### Crystals of two elements: volume per atom and bulk modulus

Below are 18 crystals of two elements with their volume per atom and bulk modulus. The values come from PET-MAD-S 1.6 calculations in UPET.

| crystal | structure | volume per atom (Å³) | bulk modulus (GPa) |
|---|---|---|---|
| TiO2 | fluorite | 9.2 | 272 |
| Ge5C3 | Pmm2 | 14.1 | 133 |
| RuGe | P2_13 | 14.4 | 151 |
| Al7Ir | Cmmm | 14.9 | 116 |
| Ga4Ru3 | C2/m | 16.3 | 119 |
| TaW | Imma | 16.9 | 183 |
| Ta2Cl | C2/m | 17.2 | 128 |
| CdSi4 | Fmmm | 18.8 | 76 |
| Ge9C | R3m | 20.7 | 74 |
| Si9Sn | I-4m2 | 21.4 | 81 |
| Si9Sn | R3m | 21.5 | 80 |
| Zr7Nb2 | P-6m2 | 22.0 | 97 |
| GaSb | I-4m2 | 23.4 | 59 |
| Si3Sn | P3m1 | 23.6 | 72 |
| Zr5Bi4 | P6_3/mcm | 23.9 | 93 |
| GaSb | wurtzite | 28.9 | 49 |
| PbTe | rock salt | 35.1 | 38 |
| TlI | CsCl type | 38.6 | 18 |

There is a general tendency for the bulk modulus to decrease as the volume per atom increases. Zr7Nb2 and CdSi4 go against this: Zr7Nb2 has the larger volume per atom (22.0 Å³ against 18.8 Å³), yet its bulk modulus is higher (97 GPa against 76 GPa). The tendency also fails for Zr5Bi4 and Ge9C. Although Zr5Bi4 has the larger volume per atom of the two (23.9 Å³, against 20.7 Å³ for Ge9C), its bulk modulus is higher: 93 GPa as opposed to 74 GPa. The highest bulk modulus belongs to TiO2 (272 GPa) and the lowest to TlI (18 GPa).